# Results for crystals of space group I4/mmm that contain aluminium: density and c-axis Drude plasma energy

We calculate the density and c-axis Drude plasma energy of 11 crystals of space group I4/mmm that contain aluminium with PBEsol, using VASP, and collect the values in the table below.

```
crystal,density (g/cm³),c-axis Drude plasma energy (eV)
SrAl4,3.0,2.75
TiAl2,3.5,4.35
Al3Ni,4.2,7.08
AlIn3,6.6,10.56
Al2Co2Cu,6.6,4.85
HfAl2,7.3,4.34
Al2CuAg2,7.5,7.61
AlCu3,7.5,8.11
AlTc2,9.0,4.31
Al3W2,9.8,4.03
AlRe2,15.7,4.34
```

Across the table, the c-axis Drude plasma energy gives no clear indication of the density. The density is highest for AlRe2, at 15.7 g/cm³, and lowest for SrAl4, at 3.0 g/cm³. AlTc2 and AlRe2 have nearly the same c-axis Drude plasma energy, 4.31 eV and 4.34 eV, but their density differs clearly: 9.0 g/cm³ against 15.7 g/cm³.